## Crystals of space group R-3m: calculated degree of spin polarisation near the Fermi level, volume per atom and density

Listed below are 6 crystals of space group R-3m together with their degree of spin polarisation near the Fermi level, volume per atom and density. These values were obtained from calculations with PBE performed in VASP. Values of the mean atomic mass were taken from the chemical formula and did not come from the calculations.

\begin{tabular}{lrrrr}
\hline
crystal & degree of spin polarisation (\%) & volume per atom (Å³) & mean atomic mass (u) & density (g/cm³) \\
\hline
FeW3 & 30.91 & 15.021 & 152 & 16.8 \\
Mn2HgIr4Ge & 86.78 & 15.025 & 144 & 15.9 \\
CoPt & 66.51 & 13.605 & 127 & 15.5 \\
FePd & 69.93 & 13.916 & 81 & 9.7 \\
Fe4Co & 5.96 & 11.554 & 56 & 8.1 \\
MnAl2B6 & 81.54 & 8.098 & 19 & 4.0 \\
\hline
\end{tabular}

The order of the crystals by mean atomic mass matched their order by density in every position. The highest density in the table was found for FeW3 (16.8 g/cm³), the lowest for MnAl2B6 (4.0 g/cm³). Calculations with PBE generally overestimate volumes slightly, and the densities they give are correspondingly a little low.